## Young's modulus, c-axis lattice thermal conductivity at 300 K and transverse speed of sound of crystals that contain oxygen

The following table gives calculated Young's modulus, c-axis lattice thermal conductivity at 300 K and transverse speed of sound for 9 crystals that contain oxygen. The calculations used PET-OMAD-S and were carried out in UPET.

| crystal | structure | Young's modulus (GPa) | c-axis lattice thermal conductivity at 300 K (W/(m K)) | transverse speed of sound (km/s) |
|---|---|---|---|---|
| BaWO4 | I4_1/a | 64.72 | 1.8 | 1.95 |
| CaWO4 | I4_1/a | 76.34 | 1.8 | 2.14 |
| Zn2GaIn3O8 | R-3m | 166.15 | 13.7 | 3.09 |
| LuPO4 | I4_1/amd | 172.26 | 7.6 | 3.28 |
| NaNbO3 | R3c | 136.48 | 3.5 | 3.41 |
| CaSnB2O6 | R-3 | 154.86 | 6.9 | 3.79 |
| SiO2 | P3_221 | 87.54 | 7.9 | 3.97 |
| MgSnB2O6 | R-3 | 218.25 | 12.1 | 4.41 |
| BeO | P4_2/mnm | 290.15 | 250.8 | 6.30 |

In most rows, a higher Young's modulus is paired with a higher c-axis lattice thermal conductivity at 300 K. Treat this as a tendency, not a rule. CaSnB2O6 and SiO2 go against this tendency. The Young's modulus of CaSnB2O6 (154.86 GPa) is higher than that of SiO2 (87.54 GPa), yet its c-axis lattice thermal conductivity at 300 K (6.9 W/(m K)) is lower than the c-axis lattice thermal conductivity at 300 K of SiO2 (7.9 W/(m K)).